# Values of mean nearest-neighbour distance, elastic constant C13 and elastic constant C33 for crystals of space group P4/mmm

Listed here are 8 crystals of space group P4/mmm together with their mean nearest-neighbour distance, elastic constant C13 and elastic constant C33. All values were obtained from LDA calculations carried out in GPAW.

```json
[
  {"crystal": "TiTaCN", "mean nearest-neighbour distance (Å)": 2.14, "C13 (GPa)": 130, "C33 (GPa)": 774.35},
  {"crystal": "TaPbNO2", "mean nearest-neighbour distance (Å)": 2.16, "C13 (GPa)": 121, "C33 (GPa)": 422.77},
  {"crystal": "Sr2ZrPbO6", "mean nearest-neighbour distance (Å)": 2.21, "C13 (GPa)": 81, "C33 (GPa)": 313.29},
  {"crystal": "Al2CuRh", "mean nearest-neighbour distance (Å)": 2.55, "C13 (GPa)": 152, "C33 (GPa)": 217.98},
  {"crystal": "NiCu2Hg", "mean nearest-neighbour distance (Å)": 2.60, "C13 (GPa)": 146, "C33 (GPa)": 227.27},
  {"crystal": "VPd", "mean nearest-neighbour distance (Å)": 2.63, "C13 (GPa)": 169, "C33 (GPa)": 382.95},
  {"crystal": "NbRhIr2", "mean nearest-neighbour distance (Å)": 2.72, "C13 (GPa)": 240, "C33 (GPa)": 538.94},
  {"crystal": "NbIr", "mean nearest-neighbour distance (Å)": 2.76, "C13 (GPa)": 229, "C33 (GPa)": 479.18}
]
```

The largest mean nearest-neighbour distance belongs to NbIr (2.76 Å), the smallest to TiTaCN (2.14 Å). As a rule, though with some exceptions, the mean nearest-neighbour distance is larger for crystals whose elastic constant C13 is higher. The tendency does not hold for TiTaCN and Sr2ZrPbO6: TiTaCN has the higher elastic constant C13 of the two, 130 GPa against 81 GPa, but its mean nearest-neighbour distance, 2.14 Å, is smaller than that of Sr2ZrPbO6, 2.21 Å.